The table below contains 13 lithium-doped crystals. For each of them it gives the change in volume per atom, substitution energy and distance to the site's neighbours, which were calculated with PET-OMat-S+D3(BJ) using UPET.

| crystal | crystal structure | defect | change in volume (%) | substitution energy (eV) | mean distance to neighbours (Å) |
|---|---|---|---|---|---|
| MgZn5Te3S3 | Pm | Li-doped, cell of 24 atoms | −0.974 | −0.42 | 2.51 |
| AlN | wurtzite | Li-doped, cell of 72 atoms | 0.553 | 4.99 | 2.01 |
| Na2AlInSi4O12 | C2 | Li-doped, cell of 40 atoms | −0.890 | −0.07 | 2.33 |
| NaLaO2 | R-3m | Li-doped, cell of 28 atoms | −0.974 | −0.04 | 2.53 |
| ZnCdHgS3 | C2 | Li-doped, cell of 24 atoms | −0.222 | −0.35 | 2.46 |
| MgZnO2 | P4/mmm | Li-doped, −1.5% biaxial strain in the (001) plane, cell of 32 atoms | −0.414 | −0.76 | 2.12 |
| WSe2 | P6_3/mmc | Li-doped, cell of 54 atoms | −0.076 | 1.81 | 2.56 |
| Zn3In2S6 | P3m1 | Li-doped, cell of 33 atoms | −0.157 | −1.21 | 2.36 |
| SiC | zinc blende | Li-doped, cell of 54 atoms | 0.724 | 5.49 | 2.06 |
| Si3GeC4 | P-43m | Li-doped, cell of 32 atoms | 0.363 | 4.21 | 2.07 |
| Mg3Te2Se | Imm2 | Li-doped, cell of 30 atoms | −0.721 | 0.42 | 2.64 |
| C | diamond | Li-doped, cell of 54 atoms | 1.405 | 7.13 | 1.83 |
| MgZn3O4 | P3m1 | Li-doped, −2% biaxial strain in the (0001) plane, cell of 32 atoms | −0.801 | 0.17 | 1.94 |

The highest substitution energy in the table belongs to Li-doped C, at 7.13 eV. The lowest belongs to Li-doped Zn3In2S6, at −1.21 eV. In most cases, a crystal whose change in volume per atom is larger also has a substitution energy that is higher, although there are exceptions. Compare Li-doped Zn3In2S6 with Li-doped NaLaO2. Although Li-doped Zn3In2S6 has the larger change in volume per atom (−0.157 %, against −0.974 % for Li-doped NaLaO2), its substitution energy of −1.21 eV is lower than the −0.04 eV of Li-doped NaLaO2. For the 3 crystals in the table that contain carbon, the substitution energy averages 5.61 eV, while the remaining crystals average 0.45 eV.